The table holds 11 point defects in crystals that contain tungsten with their density of states near the Fermi level, defect formation energy and outward shift of the neighbours, all calculated with r2SCAN using the unnamed code.

```
crystal   crystal structure                                                     defect  DOS within 0.4 eV of the Fermi level (states/eV per atom)  defect formation energy (eV)  mean outward shift of neighbours (Å)
WSiGe                    Cm        Si vacancy (next to 5 Ge and 5 W), cell of 35 atoms                                                       0.30                         1.774                                   0.0
TaWSi4                 Cmmm  Si vacancy (next to 5 Si, 3 Ta and 2 W), cell of 35 atoms                                                       0.32                         3.044                                   0.0
IrWO4                I4_1md                               Ir vacancy, cell of 23 atoms                                                       0.22                        -1.866                                   0.1
TaWMo                  I4mm                               Ta vacancy, cell of 26 atoms                                                       0.60                         5.256                                   0.0
WP2                  Cmc2_1                  P vacancy (4-fold site), cell of 35 atoms                                                       0.29                         2.746                                  -0.3
WB                 I4_1/amd                                B vacancy, cell of 31 atoms                                                       0.31                        -0.324                                   0.0
TiIr2WO8               Immm   O vacancy (next to 1 Ir, 1 Ti and 1 W), cell of 23 atoms                                                       0.15                         3.790                                  -0.3
WMo2C3                P-6m2                               Mo vacancy, cell of 23 atoms                                                       0.26                         6.103                                   0.1
Ti2NbWO8                 Pm                  O vacancy (site 3 of 8), cell of 23 atoms                                                       0.36                         5.885                                  -0.1
W3Mo2N5                  Cm                 Mo vacancy (site 1 of 2), cell of 29 atoms                                                       0.43                        -1.655                                   0.0
Nb2CrWN2               P4mm                         Nb-on-W antisite, cell of 24 atoms                                                       0.32                        -0.230                                   0.0
```

I find no clear relation between the defect formation energy and the density of states near the Fermi level in this table. The 3 crystals that contain molybdenum have a mean density of states near the Fermi level of 0.43 states/eV per atom, the others one of 0.28 states/eV per atom. Of all rows, the Ta vacancy in TaWMo shows the highest density of states near the Fermi level, at 0.60 states/eV per atom. The lowest density of states near the Fermi level belongs to the O vacancy in TiIr2WO8, at 0.15 states/eV per atom.

Defect energies are for neutral defects, with atoms exchanged with the pure elements.